### Results for crystals that contain fluorine: Fermi velocity, density of states near the Fermi level, formation energy and band gap

This table covers 6 crystals that contain fluorine. For each it gives Fermi velocity, density of states near the Fermi level, formation energy and band gap, as calculated with WC using SIESTA 5.4.2.

| crystal | structure | mean Fermi velocity (×10⁵ m/s) | DOS within 0.2 eV of the Fermi level (states/eV per atom) | formation energy (eV/atom) | band gap (eV) |
|---|---|---|---|---|---|
| SnSbF | P-6m2 | 6.898 | 0.5 | -0.80 | 0.00 |
| SnPF | P-6m2 | 7.355 | 0.4 | -0.63 | 0.00 |
| NbTeF2 | P4/mmm | 4.699 | 0.6 | -1.86 | 0.00 |
| TaTeF2 | P4/mmm | 5.189 | 0.5 | -1.75 | 0.00 |
| VTeF2 | P4/mmm | 2.631 | 0.9 | -1.89 | 0.00 |
| SnBiF | P-6m2 | 6.960 | 0.5 | -0.82 | 0.00 |

A higher Fermi velocity goes with a higher formation energy in most cases here. Compare SnBiF and SnSbF. The Fermi velocity is higher for SnBiF (6.960 ×10⁵ m/s) than for SnSbF (6.898 ×10⁵ m/s). The formation energy is lower for SnBiF (-0.82 eV/atom) than for SnSbF (-0.80 eV/atom).